### Calculated band gap, volume per atom and formation energy of crystals that contain tellurium

The table lists 7 crystals that contain tellurium with their band gap, volume per atom and formation energy. All values were calculated with optB88-vdW in SIESTA 5.4.2.

```json
[
  {"crystal": "W3Te4S2", "structure": "P1", "band gap (eV)": 0.804, "volume per atom (Å³)": 24.507, "formation energy (eV/atom)": -0.31},
  {"crystal": "HgTe", "structure": "NiAs type", "band gap (eV)": 0.000, "volume per atom (Å³)": 29.350, "formation energy (eV/atom)": -0.09},
  {"crystal": "Nb2W2Te7Se", "structure": "Pm", "band gap (eV)": 0.000, "volume per atom (Å³)": 26.645, "formation energy (eV/atom)": -0.26},
  {"crystal": "GeBi4Te7", "structure": "P-3m1", "band gap (eV)": 0.456, "volume per atom (Å³)": 34.298, "formation energy (eV/atom)": -0.23},
  {"crystal": "GeTe", "structure": "wurtzite", "band gap (eV)": 0.533, "volume per atom (Å³)": 36.223, "formation energy (eV/atom)": 0.03},
  {"crystal": "Cd7HgTe2S6", "structure": "P3m1", "band gap (eV)": 0.000, "volume per atom (Å³)": 28.516, "formation energy (eV/atom)": -0.61},
  {"crystal": "Ge2SbAsTe5", "structure": "P3m1", "band gap (eV)": 0.214, "volume per atom (Å³)": 30.579, "formation energy (eV/atom)": -0.08}
]
```

In this table, the band gap does not follow the formation energy in any clear way.